Table of formation energy and lattice parameter a for crystals of space group P3m1 that contain carbon

Listed here are 14 crystals of space group P3m1 that contain carbon with their formation energy and lattice parameter a. I obtained every value from rev-vdW-DF2 calculations run in Quantum ESPRESSO 7.5.

\begin{tabular}{lrr}
\hline
crystal & formation energy (eV/atom) & a (Å) \\
\hline
GeSnC2 & 0.9519 & 3.366 \\
Nb4Ge3Pb4C5 & 0.7648 & 3.628 \\
SiGePbC & 0.7439 & 3.599 \\
Ge2PbC & 0.5343 & 3.246 \\
Zr3Ge2Pb3C4 & 0.4991 & 3.635 \\
Si4GePb2C5 & 0.3405 & 3.198 \\
Ta2Si4Ge3C3 & 0.2311 & 3.318 \\
Si5Ge3PbC3 & 0.1673 & 3.166 \\
Zr2Ge2SnC & 0.1641 & 3.303 \\
TaSi5Ge3C3 & 0.1622 & 3.003 \\
NbSi5Ge3C3 & 0.1500 & 3.016 \\
PtSiSnC & 0.1251 & 3.294 \\
Si4GeSnC4 & -0.0678 & 3.094 \\
Si5SnPbC5 & -0.1046 & 3.122 \\
\hline
\end{tabular}

Where the lattice parameter a is larger, the formation energy tends to be higher too. Zr3Ge2Pb3C4 goes against this. Its lattice parameter a is larger than that of GeSnC2 (3.635 Å against 3.366 Å), yet its formation energy is lower (0.4991 eV/atom against 0.9519 eV/atom).

I see the same kind of exception when comparing Ta2Si4Ge3C3 with Ge2PbC. The lattice parameter a of Ta2Si4Ge3C3 is larger, 3.318 Å against 3.246 Å, yet the formation energy of Ta2Si4Ge3C3 is lower, 0.2311 eV/atom against 0.5343 eV/atom for Ge2PbC. The 9 crystals that contain silicon have a mean formation energy of 0.1942 eV/atom, against 0.5828 eV/atom for the others. GeSnC2 has the highest formation energy in the table, at 0.9519 eV/atom, and Si5SnPbC5 the lowest, at -0.1046 eV/atom.